Density, band gap, formation energy and volume per atom across crystals that contain sulfur

The density, band gap, formation energy and volume per atom in this table come from PBEsol calculations in ABINIT and cover 9 crystals that contain sulfur.

\begin{tabular}{lrrrr}
\hline
crystal & density (g/cm³) & band gap (eV) & formation energy (eV/atom) & volume per atom (Å³) \\
\hline
CdSO4 (Pmn2\_1) & 4.719 & 3.315 & -1.45 & 12.23 \\
Mg2BeCdS4 (Cm) & 2.987 & 2.463 & -1.09 & 20.73 \\
InPS4 (I-4) & 3.175 & 2.240 & -0.39 & 23.89 \\
Mg2ZnCdS4 (Cm) & 3.316 & 2.079 & -1.07 & 22.20 \\
Ga2HgS4 (I-4) & 4.985 & 1.597 & -0.58 & 22.28 \\
Au3AsS3 (R3c) & 8.774 & 1.154 & -0.06 & 20.60 \\
Cd4SeS3 (Cm) & 5.077 & 0.865 & -0.62 & 25.54 \\
Zn3HgSeS3 (P3m1) & 5.536 & 0.780 & -0.60 & 21.44 \\
Hg2SeS (P3m1) & 7.811 & 0.000 & -0.18 & 27.22 \\
\hline
\end{tabular}

Where the band gap is larger, the density is usually lower. One exception is CdSO4: its band gap is larger than that of InPS4 (3.315 eV against 2.240 eV), yet its density is higher (4.719 g/cm³ against 3.175 g/cm³). The 4 crystals that contain cadmium have a mean density of 4.025 g/cm³. The others average 6.056 g/cm³.

Band gaps from PBEsol usually fall below the measured ones.